Calculated density, shear modulus and mean nearest-neighbour distance of crystals of space group I422

The table below lists the density, shear modulus and mean nearest-neighbour distance I have calculated so far for 15 crystals of space group I422, using PET-OMAD-S in UPET. Unlike the other columns, the mean atomic mass needs no calculation beyond the formula.

<table>
<tr><th>crystal</th><th>mean atomic mass (u)</th><th>density (g/cm³)</th><th>shear modulus (GPa)</th><th>mean nearest-neighbour distance (Å)</th></tr>
<tr><td>Ta4BC</td><td>124.4</td><td>15.88</td><td>147.5</td><td>2.4280</td></tr>
<tr><td>PtRhPb4</td><td>187.8</td><td>13.92</td><td>24.8</td><td>2.9193</td></tr>
<tr><td>AuPdPb4</td><td>188.7</td><td>12.97</td><td>15.2</td><td>2.9748</td></tr>
<tr><td>HgRhPb4</td><td>188.7</td><td>12.77</td><td>15.6</td><td>2.9832</td></tr>
<tr><td>Hf4ZnSi</td><td>134.6</td><td>12.05</td><td>59.0</td><td>2.7205</td></tr>
<tr><td>In4CuAg</td><td>105.1</td><td>8.52</td><td>16.7</td><td>2.8172</td></tr>
<tr><td>InTlAg2I4</td><td>130.3</td><td>6.86</td><td>7.7</td><td>3.0085</td></tr>
<tr><td>Al4CuIr</td><td>60.6</td><td>6.71</td><td>16.4</td><td>2.5493</td></tr>
<tr><td>Al4CuAu</td><td>61.4</td><td>6.43</td><td>32.3</td><td>2.6058</td></tr>
<tr><td>ZnAl4Pt</td><td>61.4</td><td>6.43</td><td>31.9</td><td>2.6046</td></tr>
<tr><td>KNaAl2Te4</td><td>78.3</td><td>4.39</td><td>13.8</td><td>2.8412</td></tr>
<tr><td>ZnAl4Cu</td><td>39.5</td><td>4.31</td><td>35.6</td><td>2.5577</td></tr>
<tr><td>Na4MgAg</td><td>37.4</td><td>2.14</td><td>5.5</td><td>3.1090</td></tr>
<tr><td>Na4MgCd</td><td>38.1</td><td>2.06</td><td>3.8</td><td>3.1775</td></tr>
<tr><td>Na4MgCu</td><td>30.0</td><td>1.80</td><td>6.6</td><td>3.0490</td></tr>
</table>

- As far as I can see, the shear modulus tends to run against the mean nearest-neighbour distance: where the mean nearest-neighbour distance is larger, the shear modulus is usually lower.
- I note an exception in Hf4ZnSi compared with Al4CuIr: its mean nearest-neighbour distance is larger (2.7205 Å versus 2.5493 Å), while its shear modulus is higher (59.0 GPa versus 16.4 GPa).
- Of the crystals in the table, Ta4BC has the highest shear modulus (147.5 GPa) and Na4MgCd the lowest shear modulus (3.8 GPa).